Young's modulus and elastic constant C44 in crystals of two elements

Calculations with MACE-MPA-0 in MACE give the Young's modulus and elastic constant C44 of the 12 crystals of two elements shown in the table.

```
crystal     structure  Young's modulus (GPa)  C44 (GPa)
AlN         rock salt                    514     293.15
MoSn2          P6_222                    128      48.39
Mn3Fe5          Im-3m                    197     142.84
TiSi        rock salt                    105      12.85
NbNi3        P6_3/mmc                    252      88.73
Zr3N4           I-43d                     28      27.23
Mg2Si    antifluorite                     80      30.13
AuSn        NiAs type                     42      16.49
LuAg        CsCl type                     97      44.23
CoW7            Im-3m                    316     134.68
Li9Sn4       P6_3/mmc                     45      13.62
AlP          wurtzite                    112      36.48
```

TiSi has the lowest elastic constant C44 (12.85 GPa), and AlN the highest (293.15 GPa). Elastic constant C44 and Young's modulus tend to rise together, a higher elastic constant C44 mostly going with a higher Young's modulus. The tendency does not hold for Zr3N4 and TiSi: the elastic constant C44 of Zr3N4 is higher (27.23 GPa against 12.85 GPa), while its Young's modulus is lower (28 GPa against 105 GPa).